Given below are formation energy and volume per atom of 9 crystals that contain zinc, as calculated with r2SCAN+D3(BJ) using GPAW 26.7.0.

| crystal | structure | formation energy (eV/atom) | volume per atom (Å³) |
|---|---|---|---|
| ZnBeO2 | P3m1 | −2.140 | 9.184 |
| Zn2PF | P-6m2 | −0.997 | 16.354 |
| ZnSe | wurtzite | −0.831 | 22.205 |
| SrZn2As2 | P-3m1 | −0.816 | 21.914 |
| ZnSe | P4/nmm | −0.636 | 21.890 |
| ZnSe | rock salt | −0.539 | 18.418 |
| ZnSe | NiAs type | −0.524 | 18.567 |
| Zn2PCl | P-6m2 | −0.400 | 19.827 |
| Zn2PH | P-6m2 | 0.087 | 15.707 |

Of all entries, Zn2PH has the highest formation energy (0.087 eV/atom) and ZnBeO2 the lowest (−2.140 eV/atom). The formation energy and the volume per atom appear unrelated here.